### Summary of shear modulus, bulk modulus and transverse speed of sound for crystals of three elements

The table lists the shear modulus, bulk modulus and transverse speed of sound of 14 crystals of three elements, calculated with PET-OMAD-S in UPET.

```
crystal   structure  shear modulus (GPa)  bulk modulus (GPa)  transverse speed of sound (km/s)
HgBiAs          R3m                  9.8               24.81                               1.0
LaPd2Pb      P4/mmm                 14.2               85.11                               1.2
HgPb3F8       Pm-3m                 16.9               80.27                               1.4
CsGeCl3         R3m                  8.3               11.37                               1.6
MgCdTe2          Cm                 11.9               37.39                               1.6
ZrPd4Si         P-6                 38.0              173.90                               2.0
K4SeS        P4/mmm                  9.6               18.07                               2.1
TaPt2W5       P-4m2                 93.8              286.11                               2.2
Al3SbAs2       P3m1                 32.6               60.53                               2.9
WS2O         P4/mmm                 62.4              135.63                               3.4
Al2RhRu      P4/mmm                108.1              196.72                               3.6
Zr2Hf5C7       C2/m                153.4              223.98                               3.7
Zr3TiN4       Pm-3m                135.4              240.38                               4.4
TiNb2B6        R-3m                206.9              236.77                               5.8
```

Of all entries, the shear modulus was highest for TiNb2B6 (206.9 GPa) and lowest for CsGeCl3 (8.3 GPa). Crystals with a higher bulk modulus mostly had a higher shear modulus as well. This did not hold for TaPt2W5 and Zr2Hf5C7. TaPt2W5 had a higher bulk modulus (286.11 GPa, against 223.98 GPa for Zr2Hf5C7), and yet its shear modulus was lower: 93.8 GPa against 153.4 GPa. The mean shear modulus was 108.9 GPa for the 3 crystals that contain zirconium, against 52.2 GPa for the rest.